Here we consider 11 crystals of four elements and report their density, formation energy and volume per atom, which were calculated at the MACE-MPA-0 level with MACE 0.3.16. Note that the mean atomic mass is determined by the composition, not by the calculations.

```
crystal        structure  density (g/cm³)  mean atomic mass (u)  formation energy (eV/atom)  volume per atom (Å³)
SrMg2FeH8          P-3m1            2.893                 16.68                      -0.444                  9.57
Al2Ga2PN3             Pm            4.220                 33.30                      -0.703                 13.10
LaScAl2O6           P3m1            4.901                 33.38                      -2.916                 11.31
ScAlGa4N6             Cm            5.043                 36.24                      -0.848                 11.93
Sr7CaZr8O24        Pm-3m            4.980                 44.18                      -3.335                 14.73
Sr2ZrNbO6         P4/mmm            5.327                 45.54                      -3.114                 14.19
V2CoRuSi2         Pmn2_1            6.816                 53.01                      -0.534                 12.91
NiRuSiGe          Pmn2_1            7.857                 65.12                      -0.442                 13.76
Ta2Sn2Pb4O13        Imm2            8.728                 77.91                      -2.078                 14.82
NiPdPt2Si4            Pm            9.650                 83.45                      -0.608                 14.36
AlGaBiAs      I2_12_12_1            5.632                 95.15                      -0.142                 28.05
```

Crystals with a higher density tend to have a higher mean atomic mass as well. Among the departures from this tendency is NiRuSiGe. Its density of 7.857 g/cm³ exceeds the 5.632 g/cm³ of AlGaBiAs, whereas its mean atomic mass (65.12 u) is lower than the 95.15 u found for AlGaBiAs.

It may seem surprising that AlGaBiAs is less dense than NiRuSiGe while having heavier atoms. The explanation is the volume per atom: 28.05 Å³ for AlGaBiAs against 13.76 Å³ for NiRuSiGe. As density equals mean atomic mass divided by volume per atom, the extra room settles the comparison. In terms of density, the table spans from SrMg2FeH8, at 2.893 g/cm³, up to NiPdPt2Si4, at 9.650 g/cm³.